### Computed change in volume per atom and distance to the site's neighbours for point defects in crystals that contain gallium

This entry gives the calculated change in volume per atom and distance to the site's neighbours for 8 point defects in crystals that contain gallium, obtained with PBE in VASP 6.6.1.

```
crystal      crystal structure                                             defect  change in volume (%)  mean distance to neighbours (Å)
V3Ga                     Pm-3n                                           12.5% Hg                  1.29                             2.77
GaAgSe2                  I-42d                                             25% Cd                  3.36                             2.71
Ga2In3As2P3                R3m                                           16.7% Si                  0.63                             2.64
GaP                zinc blende                                           6.25% Se                  1.84                             2.56
Ga2PN                     P3m1  11.1% S, −4.5% biaxial strain in the (0001) plane                  0.04                             2.34
GaCuPCl             I2_12_12_1                                             25% Si                  6.60                             2.17
GaInN2                     R3m                          C-doped, cell of 28 atoms                  0.59                             2.10
Ga2O3                     C2/m                                           8.33% Ge                  1.77                             1.81
```

In these crystals, the distance to the site's neighbours does not follow the change in volume per atom in any clear way. No crystal here exceeds GaCuPCl with 25% Si in change in volume per atom (6.60 %), and none falls below Ga2PN with 11.1% S (0.04 %).